### Computed substitution energy and distance to the site's neighbours for a set of point defects in crystals that contain gallium

For 6 point defects in crystals that contain gallium, the table gives the substitution energy and distance to the site's neighbours as calculated with PET-MAD-S 1.6. The calculations were run in UPET.

\begin{tabular}{lrrrr}
\hline
crystal & crystal structure & defect & substitution energy (eV) & mean distance to neighbours (Å) \\
\hline
Ga4InAs5 & R3m & C-doped, cell of 30 atoms & 2.23 & 2.13 \\
Ga3SbAs2 & P3m1 & Ge-doped, cell of 36 atoms & 0.44 & 2.41 \\
GaAlAs2 & R3m & Ge-doped, cell of 28 atoms & 1.45 & 2.41 \\
Li4Ga2PdPt & R3m & Ge-doped, cell of 32 atoms & -0.01 & 2.58 \\
GaIn2Sb3 & Imm2 & Te-doped, cell of 30 atoms & -0.23 & 2.88 \\
GaTe & rock salt & Zn-doped, cell of 54 atoms & -0.18 & 2.89 \\
\hline
\end{tabular}

The distance to the site's neighbours mostly runs against the substitution energy, so that a higher substitution energy tends to come with a smaller distance to the site's neighbours. Te-doped GaIn2Sb3 and Zn-doped GaTe are one counterexample. The substitution energy of Zn-doped GaTe (-0.18 eV) is higher than that of Te-doped GaIn2Sb3 (-0.23 eV), but the distance to the site's neighbours of Zn-doped GaTe (2.89 Å) is larger than that of Te-doped GaIn2Sb3 (2.88 Å). The highest substitution energy in the table belongs to C-doped Ga4InAs5 (2.23 eV), and the lowest to Te-doped GaIn2Sb3 (-0.23 eV). The 3 crystals that contain arsenic have a mean substitution energy of 1.37 eV, against -0.14 eV for the rest. Defect energies in this workflow are for neutral defects, where atoms are exchanged with the pure elements.